Calculations with MACE-MPA-0 in MACE supplied the volume per atom and shear modulus for the 8 crystals that contain nickel listed here.

<table>
<tr><th>crystal</th><th>structure</th><th>volume per atom (Å³)</th><th>shear modulus (GPa)</th></tr>
<tr><td>NiPt2</td><td>fluorite</td><td>16.03</td><td>20.11</td></tr>
<tr><td>Al2Ni2CuAg5</td><td>Pm</td><td>15.58</td><td>30.66</td></tr>
<tr><td>Al3Ni2Rh</td><td>C2/m</td><td>12.65</td><td>67.93</td></tr>
<tr><td>HfFeNi</td><td>P-4m2</td><td>14.06</td><td>70.07</td></tr>
<tr><td>FeNiCuPd</td><td>Pmm2</td><td>12.79</td><td>70.57</td></tr>
<tr><td>FeCo2NiPd4</td><td>Pm</td><td>13.57</td><td>71.73</td></tr>
<tr><td>Fe2Co3Ni3</td><td>P-4m2</td><td>11.25</td><td>87.09</td></tr>
<tr><td>Co2Ni9Pt</td><td>P4/mmm</td><td>11.40</td><td>102.64</td></tr>
</table>

Where the shear modulus is higher, the volume per atom is generally smaller. The tendency does not hold everywhere. For FeCo2NiPd4, the shear modulus is 71.73 GPa, above the 67.93 GPa of Al3Ni2Rh, but the volume per atom of FeCo2NiPd4, 13.57 Å³, is larger than that of Al3Ni2Rh, 12.65 Å³.